For 14 crystals of three elements, the net spin moment per atom and mean nearest-neighbour distance given below were obtained from PBEsol calculations carried out in VASP 6.6.1. The mean atomic mass listed in the table is obtained from the formula and does not depend on the calculations.

| crystal | mean atomic mass (u) | net moment per atom (μB) | mean nearest-neighbour distance (Å) |
|---|---|---|---|
| Fe9PtSn2 (Cmmm) | 77.93 | 1.76 | 2.588 |
| MnAgP (P-62m) | 64.59 | 1.18 | 2.482 |
| Al2CoNi (P2/m) | 42.90 | 0.15 | 2.473 |
| Co5Ni2Pt3 (P3m1) | 99.73 | 1.06 | 2.472 |
| TaVP2 (P4/mmm) | 73.46 | 0.21 | 2.460 |
| MnCdS2 (R3m) | 57.87 | 1.25 | 2.416 |
| MnNi2Si (P4/mmm) | 50.10 | 0.96 | 2.404 |
| NiCuPt (half-Heusler) | 105.77 | 0.31 | 2.402 |
| VNiAs (half-Heusler) | 61.52 | 0.63 | 2.399 |
| KCoF3 (P4/mmm) | 31.01 | 0.00 | 2.173 |
| ZrFeO3 (R-3) | 39.01 | 0.00 | 2.057 |
| K2MnF6 (Fm-3m) | 27.46 | 0.33 | 2.052 |
| Mg5CoO6 (P3m1) | 23.04 | 0.25 | 1.966 |
| Mn4CuO8 (R-3m) | 31.64 | 0.85 | 1.927 |

A higher mean atomic mass is, for most entries, accompanied by a larger mean nearest-neighbour distance. NiCuPt and Al2CoNi run counter to this tendency. With 105.77 u, NiCuPt has a higher mean atomic mass than Al2CoNi with 42.90 u, but a smaller mean nearest-neighbour distance: 2.402 Å compared with 2.473 Å. No crystal in the table exceeds the mean nearest-neighbour distance of Fe9PtSn2 (2.588 Å), and none falls below that of Mn4CuO8 (1.927 Å).